Results for point defects in crystals that contain boron: change in volume per atom, distance to the site's neighbours and density of states near the Fermi level

The following table gives the change in volume per atom, distance to the site's neighbours and density of states near the Fermi level for 14 point defects in crystals that contain boron. The values are results of r2SCAN calculations run in VASP.

```
crystal	crystal structure	defect	change in volume (%)	mean distance to neighbours (Å)	DOS within 0.4 eV of the Fermi level (states/eV per atom)
LaB6	Pm-3m	Sr-doped, cell of 28 atoms	0.436	3.0590	0.11
ZrBeB	P-6m2	Ti-doped, cell of 24 atoms	-1.937	2.5831	0.39
AlMoB	Cmcm	Sn-doped, cell of 30 atoms	1.897	2.4820	0.23
Mo5B6	Cmmm	20% V	-2.333	2.2951	0.39
RuRe2B2	P4/mbm	12.5% W	0.443	2.6493	0.54
NaPt3B	P6/mmm	25% Se	6.362	2.3598	0.32
CrB	Cmcm	W-doped, cell of 24 atoms	2.542	2.2511	0.63
Ru2B3	P6_3/mmc	5.56% C	-0.171	1.8104	0.23
V5SiB2	I4/mcm	5% Nb	1.702	2.5740	0.44
LuB2C2	P4/mbm	12.5% N	-0.640	1.5287	0.17
TiCrB4	P6/mmm	25% C	-0.414	1.6922	0.30
OsB2	Pmmn	25% C	-0.427	1.5945	0.18
YB6	Pm-3m	La-doped, cell of 56 atoms	0.593	3.0194	0.12
LaRu3B2	P6/mmm	25% Y	-0.845	3.1594	0.67
```

Of all crystals listed, LaRu3B2 with 25% Y shows the highest density of states near the Fermi level (0.67 states/eV per atom). At the other end of the range stands Sr-doped LaB6, with 0.11 states/eV per atom. Knowledge of the density of states near the Fermi level of a crystal in this table gives little indication of its distance to the site's neighbours. The 3 crystals that contain ruthenium have a mean density of states near the Fermi level of 0.48 states/eV per atom, compared with 0.30 states/eV per atom for the remaining ones.